Calculations with optB88-vdW in SIESTA provided the lattice parameter a and density for the 8 crystals of space group P-43m that contain antimony in the following table.

```
crystal   a (Å)  density (g/cm³)
Al4Sb3P    6.07              3.7
Zn3Sb2P4   6.07              4.2
Ga4SbP3    5.72              4.4
Al3InSb4   6.34              4.4
Cd3Sb2P4   6.29              4.7
In4Sb3P    6.48              5.2
In4SbAs3   6.32              5.3
In4Sb3As   6.55              5.3
```

- A mean density of 5.0 g/cm³ holds for the 4 crystals that contain indium, against 4.2 g/cm³ for all others.
- Where the density is higher, the lattice parameter a is in most cases larger too.
- One case against the tendency: Ga4SbP3, with a higher density than Al4Sb3P (4.4 g/cm³ against 3.7 g/cm³), has a lattice parameter a of 5.72 Å, which is smaller than the 6.07 Å of Al4Sb3P.